Table of mean nearest-neighbour distance and Debye temperature for crystals that contain titanium

Listed below are 20 crystals that contain titanium together with their mean nearest-neighbour distance and Debye temperature, as obtained from calculations with LDA in the unnamed plane-wave code.

| crystal | structure | mean nearest-neighbour distance (Å) | elastic Debye temperature (K) |
|---|---|---|---|
| Li8TiO6 | P6_3cm | 1.869 | 742 |
| Ca2TiRuO6 | P4/mmm | 2.048 | 658 |
| CaTi2PbO6 | P4/mmm | 2.067 | 610 |
| TiN | rock salt | 2.086 | 979 |
| Ba2SrCaTi4O12 | I4/mmm | 2.087 | 661 |
| BaSrTiSnO6 | Pmm2 | 2.092 | 556 |
| BaLaTi2O6 | Fm-3m | 2.113 | 603 |
| Ba2TiRuO6 | P4/mmm | 2.114 | 587 |
| HfTi3N4 | Pm-3m | 2.132 | 770 |
| ScTiN2 | P4/mmm | 2.143 | 965 |
| HfTiTaN3 | P-3m1 | 2.153 | 586 |
| HfTiN2 | P4/mmm | 2.168 | 653 |
| ZrTiN2 | P4/mmm | 2.182 | 785 |
| TiInN2 | P4/mmm | 2.185 | 590 |
| Hf3TiN4 | Pm-3m | 2.205 | 579 |
| TiNi5 | F-43m | 2.388 | 542 |
| Ti4Fe8Sn3C | Pm-3m | 2.419 | 467 |
| Ti2Pt2SiGe | P-4m2 | 2.520 | 353 |
| Ti2AlMo | Heusler | 2.698 | 375 |
| TiPt3 | Cu3Au type | 2.739 | 366 |

The highest Debye temperature in the table belongs to TiN (979 K), whereas the lowest Debye temperature is found for Ti2Pt2SiGe (353 K). Ordering the crystals by Debye temperature shows that the mean nearest-neighbour distance mostly runs the other way. Those with a higher Debye temperature usually have a smaller mean nearest-neighbour distance. A counterexample is provided by ScTiN2 and CaTi2PbO6. The former has the higher Debye temperature, 965 K as opposed to 610 K, but the larger mean nearest-neighbour distance, 2.143 Å as opposed to 2.067 Å. Averaged over the 8 crystals that contain nitrogen, the Debye temperature is 738 K. The average for the other crystals is 543 K.